Table: defect formation energy and gap between filled and empty levels for point defects in crystals that contain sulfur

We look at 13 point defects in crystals that contain sulfur in this table. The columns hold the defect formation energy and gap between filled and empty levels. Every value was calculated with GPAW using PBE.

| crystal | crystal structure | defect | defect formation energy (eV) | gap between filled and empty levels (eV) |
|---|---|---|---|---|
| Sn4Pb2Se3S3 | Pm | S-on-Sn antisite (site 4 of 4), cell of 24 atoms | 2.19 | 0.00 |
| Ge3TeSeS | Cm | Te interstitial, −1.5% biaxial strain in the (11-20) plane, cell of 25 atoms | 2.24 | 0.22 |
| Zn2SeS | C222 | Se vacancy, +0.75% biaxial strain in the (110) plane, cell of 31 atoms | 3.35 | 1.62 |
| Mg3ZnS4 | Pm-3m | Zn interstitial, cell of 33 atoms | 2.03 | 0.10 |
| Zn4Te2SeS | P3m1 | S-on-Te antisite (site 2 of 2), cell of 32 atoms | -0.61 | 0.36 |
| CdHgSeS | R3m | Hg-on-Cd antisite, cell of 28 atoms | 0.82 | 0.00 |
| MgCd3S4 | Amm2 | S vacancy (next to 4 Cd), cell of 31 atoms | 2.61 | 1.44 |
| Ga2S3 | Cc | Li interstitial, cell of 31 atoms | -0.80 | 0.00 |
| ZnS | I-4m2 | S vacancy, −1.2% biaxial strain in the (001) plane, cell of 31 atoms | 3.65 | 2.05 |
| CsRbGa2S4 | C2 | Rb-on-Cs antisite, cell of 32 atoms | 0.13 | 2.88 |
| Cd3TeSeS | P3m1 | Cd vacancy (next to 1 S and 3 Te), cell of 23 atoms | 2.31 | 0.00 |
| Zn4CdSeS4 | Imm2 | Zn vacancy (site 2 of 4), cell of 29 atoms | 4.04 | 0.00 |
| TaCu3S4 | P-43m | S-on-Cu antisite, cell of 32 atoms | 1.65 | 0.00 |

In this table, knowing the defect formation energy of a crystal tells you little about its gap between filled and empty levels. The two are not clearly linked.

The defect energies refer to exchange of atoms with the pure elements. The defects themselves are neutral.